## Density and Poisson's ratio for a set of crystals of three elements

This table gathers calculated values of density and Poisson's ratio for 8 crystals of three elements. The calculations used PBE and were run in VASP.

```
crystal	density (g/cm³)	Poisson's ratio
Pd2TeSe (P-6m2)	8.5	0.4473
MnGeO4 (Cmmm)	5.5	0.3047
Hf4CN (Cmmm)	12.9	0.2675
TaAlO4 (Cmmm)	7.1	0.2605
Ti3InN4 (Pm-3m)	6.2	0.2556
CaLiMg2 (P4/mmm)	1.5	0.2234
TiMoN2 (P-6m2)	7.2	0.2199
Hf2CN (P4/mmm)	13.1	0.2001
```

Across these crystals, the Poisson's ratio gives little guide to the density. The densities here may be slightly too low, since PBE usually gives volumes slightly larger than measured.